# Films that contain phosphorus compared by work function and surface energy

The table below lists the work function and surface energy of 10 films that contain phosphorus. I calculated all values with PBE in GPAW.

```
crystal        crystal structure    film  work function (eV)  surface energy (J/m²)
Ir2P(111)           antifluorite  16.1 Å                5.01                  1.827
Hf2P2S(10-11)              P-3m1   9.3 Å                3.36                  0.957
NbAsP(100)                  C2/m  16.1 Å                4.66                  1.481
TaNbP4(010)                   Cm   6.6 Å                4.51                  1.836
CoReP(010)                  Pnma   7.6 Å                5.05                  2.223
Co2PBr(11-20)              P-6m2   4.9 Å                5.20                  0.535
InP(10-10)             NiAs type  10.1 Å                5.22                  0.601
ScCuP2(100)               P4/nmm   5.4 Å                4.56                  1.405
Ca2P(11-20)                 R-3m   6.2 Å                2.81                  0.665
AlIn4P5(100)                 I-4   4.6 Å                4.35                  0.919
```

In this table I find no clear connection between the work function and the surface energy.